The table lists minimum direct gap and volume per atom for 15 crystals that contain oxygen. All values were calculated with PBEsol in Quantum ESPRESSO.

```
crystal              minimum direct gap (eV)  volume per atom (Å³)
Mg2HfSnO6 (P4/mmm)                     1.183                12.927
RbO (Immm)                             1.943                21.557
ScBiSeO2 (I4mm)                        1.996                16.298
TaAgO3 (Cmcm)                          1.708                16.887
HfTi2Pb3O9 (P4/mmm)                    1.629                12.668
Bi2SO2 (P-3m1)                         1.984                18.243
KO (P-62m)                             2.280                17.536
MgZn3O4 (Cmmm)                         1.324                 9.622
Sr2SO (P4/mmm)                         2.103                22.298
SiO2 (Pa-3)                            4.392                 7.365
Ti2CO6 (C2)                            3.285                13.423
Sr2ZrSnO6 (Fm-3m)                      4.171                13.714
LaYScAlO6 (I-4)                        3.529                11.453
CsAuO2 (Cmcm)                          1.852                24.021
HfTiO4 (I4_1/a)                        3.400                10.504
```

In this set, the volume per atom does not follow the minimum direct gap in any clear way. SiO2 has the largest minimum direct gap in the table: 4.392 eV. Mg2HfSnO6 has the smallest: 1.183 eV.